**Results for point defects in crystals that contain selenium: gap between filled and empty levels and defect formation energy**

The table lists gap between filled and empty levels and defect formation energy for 13 point defects in crystals that contain selenium. All values were calculated with PBE+D3(BJ) in Quantum ESPRESSO.

| crystal | crystal structure | defect | gap between filled and empty levels (eV) | defect formation energy (eV) |
|---|---|---|---|---|
| BiSb3Se6 | R3m | Sb interstitial, cell of 31 atoms | 0.0 | 2.1 |
| In4TeSe2S | P3m1 | Se vacancy (site 1 of 2), cell of 31 atoms | 0.3 | 2.4 |
| Bi5SbTe5Se | P3m1 | Bi vacancy (site 1 of 5), cell of 35 atoms | 0.0 | 1.7 |
| GaIn3Se3S | P3m1 | In-on-Ga antisite, cell of 32 atoms | 0.4 | 0.1 |
| Ga3InTeSe3 | P3m1 | Se vacancy (site 1 of 3), −2.4% biaxial strain in the (0001) plane, cell of 31 atoms | 0.1 | 3.0 |
| Sb2Te2Se | R-3m | Se-on-Sb antisite, +2% biaxial strain in the (0001) plane, cell of 35 atoms | 0.0 | 1.2 |
| Bi2Sb2Te3Se3 | R3m | Te-on-Bi antisite (next to 3 Se and 3 Te), cell of 30 atoms | 0.0 | 1.2 |
| Al2TeSe | R3m | Te vacancy, cell of 27 atoms | 0.8 | 1.9 |
| InSb3Te3Se3 | P1 | Se-on-Sb antisite (site 3 of 3), cell of 30 atoms | 0.0 | 1.1 |
| SeS2 | C2 | S-on-Se antisite, cell of 24 atoms | 1.3 | 0.0 |
| Sb4Te3Se3 | P2/m | Sb vacancy (site 1 of 2), cell of 29 atoms | 0.0 | 1.5 |
| Mg3H4Se5 | P-3m1 | Cu interstitial, cell of 37 atoms | 0.0 | 2.0 |
| In2SeS | P-6m2 | S-on-In antisite (next to 1 In and 3 S), +0.8% biaxial strain in the (0001) plane, cell of 32 atoms | 0.0 | 2.3 |

In this table the defect formation energy and the gap between filled and empty levels show no clear relation. The Se vacancy in Ga3InTeSe3 has the highest defect formation energy in the table, at 3.0 eV. The S-on-Se antisite in SeS2 has the lowest, at 0.0 eV.

Each defect is neutral. Its energy assumes that atoms are exchanged with the pure elements.